Electron affinity, minimum direct gap and ionisation energy of films with (11-20) faces

The table lists electron affinity, minimum direct gap and ionisation energy for 12 films with (11-20) faces, calculated with optB88-vdW in SIESTA. All crystals were first relaxed with PBEsol, and the calculations were then performed on the relaxed structures.

```
crystal,crystal structure,film,electron affinity (eV),minimum direct gap (eV),ionisation energy (eV)
Si2GeC(11-20),P3m1,3.5 Å,4.4,0.25,4.68
InAgO2(11-20),R-3m,9.9 Å,4.8,0.51,5.31
Pb2SeS(11-20),P3m1,6.3 Å,4.2,0.64,4.74
SrZrBi2(11-20),R-3m,4.3 Å,3.3,0.79,4.04
GaIn2As3(11-20),P3m1,6.3 Å,4.6,0.80,5.06
ZnSiN2(11-20),R3m,9.2 Å,4.2,1.31,5.48
Al2GaAs3(11-20),P3m1,8.0 Å,4.2,1.50,5.35
GaInSbAs(11-20),P3m1,4.3 Å,3.7,1.53,5.23
AlInO3(11-20),R3c,7.7 Å,5.0,1.82,6.82
Zn4CdTe2Se3(11-20),R3m,8.3 Å,3.7,1.87,5.53
MgZnPI(11-20),P3m1,4.3 Å,3.2,2.62,5.59
MgSe(11-20),wurtzite,4.2 Å,3.2,3.48,6.53
```

There is a general tendency for a larger minimum direct gap to go with a higher ionisation energy. A departure from this pattern is seen for SrZrBi2(11-20) and InAgO2(11-20). Their minimum direct gaps are 0.79 eV and 0.51 eV, so SrZrBi2(11-20) has the larger minimum direct gap, but the ionisation energies are 4.04 eV and 5.31 eV, so the ionisation energy of SrZrBi2(11-20) is lower. Of all the entries, MgSe(11-20) reaches the largest minimum direct gap and Si2GeC(11-20) the smallest, with 3.48 eV and 0.25 eV respectively.